## Crystals of space group I4/mmm and their volume per atom, density and formation energy

We calculated the volume per atom, density and formation energy of 10 crystals of space group I4/mmm with LDA in the unnamed code. The results are collected in the table below. The mean atomic mass in the table is not a result of the calculations. It follows directly from the chemical formula.

```json
[
  {"crystal": "SrCaTi4Sn2O12", "mean atomic mass (u)": 37.4, "volume per atom (Å³)": 11.43, "density (g/cm³)": 5.435, "formation energy (eV/atom)": -3.021},
  {"crystal": "SrCaNb4Sn2O12", "mean atomic mass (u)": 46.4, "volume per atom (Å³)": 12.70, "density (g/cm³)": 6.071, "formation energy (eV/atom)": -2.685},
  {"crystal": "BaO2", "mean atomic mass (u)": 56.4, "volume per atom (Å³)": 15.43, "density (g/cm³)": 6.074, "formation energy (eV/atom)": -2.255},
  {"crystal": "YIr2Si2", "mean atomic mass (u)": 105.9, "volume per atom (Å³)": 15.85, "density (g/cm³)": 11.096, "formation energy (eV/atom)": -1.138},
  {"crystal": "Nb8Cr", "mean atomic mass (u)": 88.4, "volume per atom (Å³)": 16.45, "density (g/cm³)": 8.922, "formation energy (eV/atom)": 0.039},
  {"crystal": "Cd3TeS2", "mean atomic mass (u)": 88.2, "volume per atom (Å³)": 21.59, "density (g/cm³)": 6.781, "formation energy (eV/atom)": -0.427},
  {"crystal": "Mg8SiGe2Sn", "mean atomic mass (u)": 40.5, "volume per atom (Å³)": 21.60, "density (g/cm³)": 3.116, "formation energy (eV/atom)": -0.251},
  {"crystal": "Na2Ga3", "mean atomic mass (u)": 51.0, "volume per atom (Å³)": 21.83, "density (g/cm³)": 3.881, "formation energy (eV/atom)": -0.111},
  {"crystal": "Sn3TeS2", "mean atomic mass (u)": 91.3, "volume per atom (Å³)": 25.66, "density (g/cm³)": 5.909, "formation energy (eV/atom)": -0.382},
  {"crystal": "Pb3TeS2", "mean atomic mass (u)": 135.6, "volume per atom (Å³)": 27.67, "density (g/cm³)": 8.136, "formation energy (eV/atom)": -0.472}
]
```

Pb3TeS2 has the largest volume per atom, 27.67 Å³. SrCaTi4Sn2O12 has the smallest, 11.43 Å³. When the crystals are compared by formation energy, those with a higher formation energy mostly also have a larger volume per atom. Compare Nb8Cr and Pb3TeS2. Nb8Cr has the higher formation energy, 0.039 eV/atom against -0.472 eV/atom. Its volume per atom, however, is smaller: 16.45 Å³ against 27.67 Å³. For the 3 crystals that contain sulfur, the mean volume per atom is 24.97 Å³, compared with 16.47 Å³ for the others. With LDA, calculated volumes tend to be slightly too small. As a result, the densities come out slightly too high.